Here we compare 15 crystals of four elements. We calculate their formation energy and Young's modulus with PET-MAD-S 1.6, using UPET.

| crystal | structure | formation energy (eV/atom) | Young's modulus (GPa) |
|---|---|---|---|
| Y4P2Se2S | P-42m | -1.520 | 27.3 |
| CuAuPd2Sn | P3m1 | -0.109 | 34.3 |
| K2Mg2SbP | P4mm | -0.768 | 48.6 |
| Cd6Te3Se2S | C2/m | -0.523 | 70.3 |
| Ga2In2SbAs3 | R3m | -0.344 | 73.9 |
| Ga3In2SbAs4 | R3m | -0.323 | 76.7 |
| AlGa4Sb4As | Cm | -0.269 | 78.5 |
| AlGa7Sb3As5 | Pm | -0.362 | 91.0 |
| TaNbS2F4 | P4/mmm | -2.243 | 112.6 |
| CuGePF | P4/mmm | -0.576 | 112.8 |
| HfZn3AlGa2 | P1 | -0.166 | 121.1 |
| Al3Ga3Au2Ir2 | Pm | -0.539 | 145.1 |
| Hf2NbCN2 | Imm2 | -1.498 | 335.4 |
| TaNbVN3 | P-6 | -1.208 | 394.8 |
| SiGe4SnN8 | R3m | -0.131 | 408.9 |

In this table, the formation energy and the Young's modulus show no clear relation.